The table below lists the density, formation energy and lattice parameter a of 6 crystals of space group I-4m2 that contain ruthenium, calculated with r2SCAN in VASP.

| crystal | density (g/cm³) | formation energy (eV/atom) | a (Å) |
|---|---|---|---|
| CoNi2Ru3Si3 | 7.6 | 0.02 | 3.87 |
| ZrPtRuSi2 | 9.5 | −0.93 | 3.96 |
| TaAl2Ru | 9.2 | −0.39 | 3.95 |
| NbAl2Ru | 6.8 | −0.41 | 3.96 |
| ZrNiRuSi2 | 7.1 | −0.83 | 3.82 |
| ZrCoRuSi2 | 7.1 | −0.78 | 3.89 |

Within this table, knowing the lattice parameter a of a crystal tells one little about its density.

Calculations of this kind do not establish whether all of these crystals can actually be made, and some of them exist only on paper.